We calculated the band gap, ionisation energy and electron affinity of 15 films with (010) faces with WC, using GPAW, and collected the results in the table below. Structural relaxation had been performed beforehand with PBE.

```
crystal,crystal structure,film,band gap (eV),ionisation energy (eV),electron affinity (eV)
GeO2(010),Pbcn,8.1 Å,1.14,7.64,6.50
Ga5AsP4(010),Cm,5.9 Å,0.43,5.37,4.94
Si2GeN4(010),P2_1/m,7.5 Å,0.93,5.86,4.93
HfTiO4(010),P2_1/c,9.5 Å,2.81,7.62,4.82
Ta2O5(010),Cmmm,13.1 Å,0.91,5.67,4.76
Ge2N2O(010),Cmc2_1,5.8 Å,1.59,6.34,4.75
Al3AsP2(010),Imm2,11.8 Å,1.01,5.49,4.48
Pb2O3(010),P2_1/c,11.5 Å,0.87,5.11,4.23
Ga3InAs4(010),Cm,10.4 Å,0.91,5.06,4.16
GeSnN2(010),Ima2,11.7 Å,0.63,4.52,3.89
Ge2Sb2Te5(010),Cm,6.1 Å,0.75,4.52,3.77
MgZn2CdTe4(010),Cm,11.2 Å,1.62,5.38,3.76
BiSbTe2Se(010),Cm,4.2 Å,1.44,4.82,3.39
TeO2(010),P2_12_12_1,10.2 Å,2.86,5.83,2.97
TaNO(010),P2_1/c,5.1 Å,0.75,3.34,2.59
```

Across the table, the band gap and the ionisation energy mostly increased together. One deviation concerned BiSbTe2Se(010) and Ta2O5(010). Although BiSbTe2Se(010) had the larger band gap, with 1.44 eV against 0.91 eV, its ionisation energy (4.82 eV) was lower than that of Ta2O5(010) (5.67 eV). Of the crystals listed, TeO2(010) had the largest band gap (2.86 eV) and Ga5AsP4(010) the smallest (0.43 eV). For HfTiO4(010) and TeO2(010), the band gap was almost equal (2.81 eV against 2.86 eV), whereas the ionisation energy differed clearly (7.62 eV against 5.83 eV).